Using GPAW at the PBEsol level, I obtained the electron affinity, surface energy relative to the bulk and H2 and minimum direct gap of 14 films with (100) faces, as listed below.

```
crystal        crystal structure              film  electron affinity (eV)  surface energy against bulk and H2 (J/m²)  minimum direct gap (eV)
SiGe(100)                   Imm2   3.9 Å, H-capped                   2.954                                       0.25                      2.0
Si3Sn(100)                  Pmma   4.0 Å, H-capped                   3.220                                       0.19                      1.8
Si5Sn(100)                 I-4m2   4.0 Å, H-capped                   3.285                                       0.20                      1.4
SiGe5(100)                 I-4m2   6.0 Å, H-capped                   3.285                                       0.33                      1.4
SiGe2(100)                  Imma   7.9 Å, H-capped                   3.389                                       0.30                      1.1
SiGe3Sn2(100)               Imm2   4.2 Å, H-capped                   3.680                                       0.34                      1.1
Si2Ge3Sn(100)             Pmn2_1   8.1 Å, H-capped                   3.502                                       0.27                      1.1
SiSn(100)                   Imm2   8.4 Å, H-capped                   3.498                                       0.22                      1.0
SiGe3(100)                  C2/m   6.5 Å, H-capped                   3.641                                       0.30                      1.0
Ge(100)                 P4_32_12  14.8 Å, H-capped                   3.990                                       0.50                      0.9
Ge2Sn(100)                  C2/m   6.3 Å, H-capped                   3.841                                       0.44                      0.8
SiGe4Sn(100)                Imm2   8.2 Å, H-capped                   3.715                                       0.33                      0.7
Ge5Sn(100)                 I-4m2   8.2 Å, H-capped                   3.747                                       0.38                      0.6
Si3Ge2C(100)               I-4m2   5.5 Å, H-capped                   3.678                                      -0.15                      0.5
```

- The surface energy relative to the bulk and H2 is highest for Ge(100), with 0.50 J/m², and lowest for Si3Ge2C(100), with -0.15 J/m².
- Crystals with a higher surface energy relative to the bulk and H2 mostly have a larger electron affinity as well.
- Not every pair follows this. For SiGe5(100) the surface energy relative to the bulk and H2 is 0.33 J/m² and for Si3Ge2C(100) it is -0.15 J/m², so SiGe5(100) has the higher surface energy relative to the bulk and H2, yet the electron affinity of SiGe5(100), 3.285 eV, is smaller than that of Si3Ge2C(100), 3.678 eV.
- The 11 crystals that contain silicon have a mean surface energy relative to the bulk and H2 of 0.23 J/m². For the others the mean is 0.44 J/m².